# Calculated formation energy, mean nearest-neighbour distance and density of crystals that contain boron

Calculations with PBEsol in VASP have given us the formation energy, mean nearest-neighbour distance and density of 16 crystals that contain boron, which are set out in the table below. Unlike the other columns, the mean atomic mass was not calculated but taken from the formula of each crystal.

```
crystal              formation energy (eV/atom)  mean nearest-neighbour distance (Å)  mean atomic mass (u)  density (g/cm³)
In3BN4 (P3m1)                              0.13                                1.930                    51              6.5
Sc2PbB2O7 (R32)                           −2.65                                1.607                    36              3.6
AlGa4B3As4N4 (P3m1)                       −0.24                                1.846                    43              5.3
MnFeB (Ima2)                              −0.40                                2.099                    41              8.0
La3Fe4Ir4B6 (Fmm2)                        −0.54                                2.222                    87             11.2
ScIn2B3N6 (P31m)                          −0.29                                1.699                    33              5.4
GaB3Sb2As2 (P3m1)                          0.21                                2.178                    62              5.7
Al2InBP4 (Pmm2)                           −0.29                                2.197                    38              3.3
AlBSb2 (P-4m2)                             0.31                                2.417                    70              5.0
La4B2N5 (C2/m)                            −1.47                                1.939                    59              6.7
B3SbP2 (Cmc2_1)                           −0.06                                1.993                    36              4.4
HfTiB2 (Pmc2_1)                           −0.82                                2.116                    62              8.9
Y3ZrB8 (P6/mmm)                           −0.73                                2.114                    37              5.4
AlB5P2N4 (Cm)                             −0.56                                1.524                    17              2.5
In5BN6 (P31m)                             −0.09                                1.907                    56              6.9
LaPt3B (P6/mmm)                           −0.72                                2.411                   147             14.9
```

Of all the entries, LaPt3B shows the highest density, namely 14.9 g/cm³, and AlB5P2N4 the lowest, namely 2.5 g/cm³. The table suggests that a higher mean atomic mass goes, more often than not, with a higher density. Against this trend, AlBSb2 combines a higher mean atomic mass than MnFeB (70 u versus 41 u) with a density that is lower (5.0 g/cm³ versus 8.0 g/cm³). Although the atoms of AlBSb2 are heavier, it is the less dense of the two because they take up more room, with a volume per atom of 23.34 Å³ against 8.46 Å³ for MnFeB. Since density is the mean atomic mass divided by the volume per atom, the larger volume accounts for the result.